Crystals that contain carbon: computed density of states near the Fermi level, density and volume per atom

For 9 crystals that contain carbon, the density of states near the Fermi level, density and volume per atom were calculated with PBEsol using VASP 6.6.1. The values are given below. The column with the mean atomic mass is derived from the formula, not from the calculated results.

| crystal | DOS within 0.2 eV of the Fermi level (states/eV per atom) | density (g/cm³) | mean atomic mass (u) | volume per atom (Å³) |
|---|---|---|---|---|
| LaB3C3 (R3m) | 0.2 | 5.0 | 29.6 | 9.8 |
| HfW2CN2 (P-3m1) | 0.4 | 15.5 | 97.7 | 10.5 |
| TaNb2CN2 (Immm) | 0.4 | 10.5 | 67.8 | 10.7 |
| ZrAlCN (P4/mmm) | 0.2 | 5.4 | 36.1 | 11.0 |
| TiNbCN (P-6m2) | 0.5 | 5.8 | 41.7 | 12.0 |
| Si2C (P3m1) | 0.2 | 3.0 | 22.7 | 12.6 |
| TiTa2VC2 (P3m1) | 0.6 | 10.6 | 80.8 | 12.7 |
| Ti2AlC (P6_3/mmc) | 0.3 | 4.1 | 33.7 | 13.6 |
| ZrTaAlC (P-3m1) | 0.3 | 8.3 | 77.8 | 15.5 |

In terms of volume per atom, ZrTaAlC comes out on top with 15.5 Å³, and LaB3C3 at the bottom with 9.8 Å³. In this set of crystals, volume per atom and density do not appear to be related in any clear way. The density follows from the mean atomic mass (in u) divided by the volume per atom (in Å³), multiplied by 1.6605 to convert to g/cm³. The mean volume per atom is 13.4 Å³ for the 3 crystals that contain aluminium and 11.4 Å³ for all others in the table.